The table lists the effective electron mass and minimum direct gap of 7 single layers that contain tellurium, calculated with PBE in VASP.

```
crystal     electron mass (mₑ)  minimum direct gap (eV)
BiPTe2Se                 0.085                    0.741
InSnBiTe4                0.270                    0.669
Mo2TeSe3                 0.630                    1.329
WMoTe2Se2                0.505                    1.242
InBi2SbTe6               0.338                    0.877
ScSbTe3                  0.278                    0.940
Sc2TeSeS                 0.858                    1.330
```

Of all entries, Sc2TeSeS has the largest effective electron mass, at 0.858 mₑ. BiPTe2Se has the smallest, at 0.085 mₑ. The minimum direct gap and the effective electron mass broadly increase together across the table.

Compare BiPTe2Se and InSnBiTe4. The minimum direct gap is larger for BiPTe2Se (0.741 eV) than for InSnBiTe4 (0.669 eV), while the effective electron mass is smaller for BiPTe2Se (0.085 mₑ) than for InSnBiTe4 (0.270 mₑ). The 3 crystals that contain bismuth have a mean effective electron mass of 0.231 mₑ, against 0.568 mₑ for the others.